Films with (110) faces: ionisation energy, band gap and electron affinity

Here are 11 films with (110) faces with their ionisation energy, band gap and electron affinity, all calculated with WC in Quantum ESPRESSO. For the structures, I rely on relaxations done with PBEsol before the present calculations.

```json
[
  {"crystal": "Cs2PtI2Br4(110)", "crystal structure": "–", "film": "8 Å, I at the surface", "ionisation energy (eV)": 5.635, "band gap (eV)": 0.897, "electron affinity (eV)": 4.7},
  {"crystal": "Cs2PtBr6(110)", "crystal structure": "–", "film": "8 Å, Br at the surface", "ionisation energy (eV)": 6.364, "band gap (eV)": 1.644, "electron affinity (eV)": 4.7},
  {"crystal": "Zr3W2O10(110)", "crystal structure": "–", "film": "7 Å, W at the surface", "ionisation energy (eV)": 4.927, "band gap (eV)": 0.312, "electron affinity (eV)": 4.6},
  {"crystal": "AlSb(110)", "crystal structure": "zinc blende", "film": "15.2 Å", "ionisation energy (eV)": 4.868, "band gap (eV)": 0.474, "electron affinity (eV)": 4.4},
  {"crystal": "SiO2(110)", "crystal structure": "rutile", "film": "11.8 Å", "ionisation energy (eV)": 7.968, "band gap (eV)": 3.926, "electron affinity (eV)": 4.0},
  {"crystal": "Si(110)", "crystal structure": "diamond", "film": "9.6 Å, H-capped", "ionisation energy (eV)": 4.684, "band gap (eV)": 0.941, "electron affinity (eV)": 3.7},
  {"crystal": "GaAlN2(110)", "crystal structure": "–", "film": "8 Å, Al at the surface", "ionisation energy (eV)": 4.399, "band gap (eV)": 0.979, "electron affinity (eV)": 3.4},
  {"crystal": "AlN(110)", "crystal structure": "zinc blende", "film": "7.7 Å", "ionisation energy (eV)": 5.522, "band gap (eV)": 2.297, "electron affinity (eV)": 3.2},
  {"crystal": "ZrO2(110)", "crystal structure": "–", "film": "7 Å, Zr at the surface", "ionisation energy (eV)": 5.874, "band gap (eV)": 3.257, "electron affinity (eV)": 2.6},
  {"crystal": "Sc4AlN5(110)", "crystal structure": "C2/m", "film": "8.8 Å", "ionisation energy (eV)": 3.244, "band gap (eV)": 0.691, "electron affinity (eV)": 2.6},
  {"crystal": "Y2Si2O7(110)", "crystal structure": "C2/m", "film": "16.1 Å", "ionisation energy (eV)": 6.359, "band gap (eV)": 4.313, "electron affinity (eV)": 2.0}
]
```

I see a tendency for the band gap to be larger in crystals whose ionisation energy is higher. Against this tendency, Zr3W2O10(110) has a higher ionisation energy than GaAlN2(110) (4.927 eV against 4.399 eV) and yet a smaller band gap (0.312 eV against 0.979 eV). I find the same kind of exception when I compare Cs2PtBr6(110) with ZrO2(110). With 6.364 eV against 5.874 eV, Cs2PtBr6(110) has the higher ionisation energy, and still its band gap is smaller: 1.644 eV, where ZrO2(110) gives 3.257 eV. The crystals that contain aluminium (4 of them) have a mean ionisation energy of 4.508 eV, the others one of 5.973 eV.